Band gaps of crystals that contain tellurium

Listed below are the band gaps of 9 crystals that contain tellurium, as calculated with PBE+D3 in CP2K 2026.2. Before these calculations, the crystal structures had been relaxed with r2SCAN. The column for mean atomic mass comes straight from the formula of each crystal, not from the calculations.

| crystal | band gap (eV) | mean atomic mass (u) |
|---|---|---|
| K2TeOF4 (Cmcm) | 4.821 | 37.22 |
| Sr2CuTeO6 (I4/m) | 1.148 | 46.24 |
| Zn4Te3Se (I-42m) | 1.129 | 90.41 |
| Mg2ZnCd2HgTe6 (C2) | 0.901 | 108.75 |
| Mg2ZnCd2HgTe6 (P1) | 0.898 | 108.75 |
| Cd4Te3Se (I-42m) | 0.576 | 113.93 |
| ZnHgTeSe (R3m) | 0.000 | 118.14 |
| Cd2Hg2Te3Se (R3m) | 0.000 | 135.97 |
| Hg4Te3Se (I-42m) | 0.000 | 158.02 |

In the series Zn4Te3Se 1.129 eV, Cd4Te3Se 0.576 eV, Hg4Te3Se 0.000 eV, only one element changes, moving down its group, and the band gap falls step by step. Across the table, a lower mean atomic mass is mostly found in crystals whose band gap is larger. A mean band gap of 0.341 eV is found for the 5 crystals that contain selenium, and one of 1.942 eV for all others.